Calculated longitudinal speed of sound, minimum optical phonon frequency, Poisson's ratio and entropy at 298 K of crystals of space group Pmma

For 9 crystals of space group Pmma, the longitudinal speed of sound, minimum optical phonon frequency, Poisson's ratio and entropy at 298 K listed here were calculated with PET-OMAD-S, using UPET.

```
crystal  longitudinal speed of sound (km/s)  min. optical phonon at Γ (cm⁻¹)  Poisson's ratio  entropy at 298 K (J/(K·mol of atoms))
SiGe                                  5.888                               93           0.2535                                     26
IrMo                                  5.615                              113           0.2778                                     32
IrW                                   5.110                               84           0.2874                                     35
PtMo                                  5.414                               96           0.2885                                     33
VPt                                   5.241                               96           0.2914                                     31
PtW                                   4.906                               79           0.2933                                     36
NbPt                                  4.883                               93           0.3072                                     36
PtRe                                  4.850                               83           0.3084                                     37
TaPt                                  4.508                               72           0.3115                                     38
```

Broadly, the minimum optical phonon frequency and the entropy at 298 K move in opposite directions, with some exceptions. One exception is IrMo: its minimum optical phonon frequency is higher than that of SiGe (113 cm⁻¹ against 93 cm⁻¹), yet its entropy at 298 K, 32 J/(K·mol of atoms), is higher than that of SiGe, 26 J/(K·mol of atoms). Across the table, the minimum optical phonon frequency is highest for IrMo (113 cm⁻¹) and lowest for TaPt (72 cm⁻¹). Down the series VPt 96 cm⁻¹, NbPt 93 cm⁻¹, TaPt 72 cm⁻¹, the minimum optical phonon frequency falls at each step.